Elastic constant C33 and Drude plasma energy for a set of crystals of space group P4mm

Calculations with r2SCAN in the unnamed plane-wave code give the elastic constant C33 and Drude plasma energy for each of the 10 crystals of space group P4mm in the table.

```
crystal,C33 (GPa),Drude plasma energy (eV)
Al3CoNiRu,352.17,4.116
PtRhMo2,405.25,5.878
TaAlCoRu,408.42,3.590
TiWGe2,355.26,5.268
Cu2PtRh,227.30,5.518
CuPtIrRu,350.93,5.928
TaW2Mo,471.99,7.121
TiTaAlRu,152.07,4.182
IrRuSiGe,317.61,5.922
CuAgIrRu,236.55,4.957
```

- Of the crystals in the table, TaW2Mo has the highest elastic constant C33 (471.99 GPa) and TiTaAlRu has the lowest elastic constant C33 (152.07 GPa).
- In this table, the elastic constant C33 and the Drude plasma energy show no clear relation to each other.
- Compare PtRhMo2 and TaAlCoRu. With an elastic constant C33 of 405.25 GPa and 408.42 GPa, they are almost alike in this respect, yet the Drude plasma energy is 5.878 eV for PtRhMo2 and 3.590 eV for TaAlCoRu.